### Table of volume per atom, effective hole mass and band gap for crystals of 5 elements

For each of 10 crystals of 5 elements, the table gives volume per atom, effective hole mass and band gap. Values are results of PBEsol calculations carried out with VASP 6.6.1.

\begin{tabular}{lrrrr}
\hline
crystal & structure & volume per atom (Å³) & hole mass (mₑ) & band gap (eV) \\
\hline
Sr4MgCdSi4O14 & P-4 & 14.27 & 2.8 & 3.89 \\
ScAlGaBiO6 & R3 & 10.85 & 1.6 & 2.93 \\
Y2AlGa3In2O12 & R3 & 11.38 & 1.9 & 2.62 \\
ZrTiSnPb3O9 & Cm & 13.56 & 0.7 & 2.51 \\
SrZrSnPbO6 & P4/mmm & 13.83 & 1.5 & 1.99 \\
Mg5ZnTeSe3S2 & Pm & 25.28 & 0.5 & 1.43 \\
CsRbSnPbCl6 & P2/m & 33.12 & 0.2 & 1.41 \\
Al2B2Sb2AsP & R3m & 19.99 & 0.2 & 0.57 \\
AlGa4InAs5P & Cm & 23.15 & 0.1 & 0.52 \\
CaYScTe2Se2 & P2/m & 28.62 & 0.3 & 0.47 \\
\hline
\end{tabular}

At the upper end of the volume per atom range is CsRbSnPbCl6 with 33.12 Å³. At the lower end is ScAlGaBiO6 with 10.85 Å³. In general, the band gap is smaller where the volume per atom is larger. The relation is a tendency, not a rule. The tendency does not hold for Sr4MgCdSi4O14 compared with Y2AlGa3In2O12. With a larger volume per atom (14.27 Å³, against 11.38 Å³ for Y2AlGa3In2O12), Sr4MgCdSi4O14 has a larger band gap, 3.89 eV against 2.62 eV. The same inconsistency appears for Mg5ZnTeSe3S2 relative to Al2B2Sb2AsP. Mg5ZnTeSe3S2 has the larger volume per atom (25.28 Å³ vs. 19.99 Å³), whereas its band gap is larger (1.43 eV vs. 0.57 eV). The mean volume per atom is 12.78 Å³ over the 5 crystals that contain oxygen and 26.03 Å³ over all other entries. Band gaps from PBEsol are usually smaller than measured values.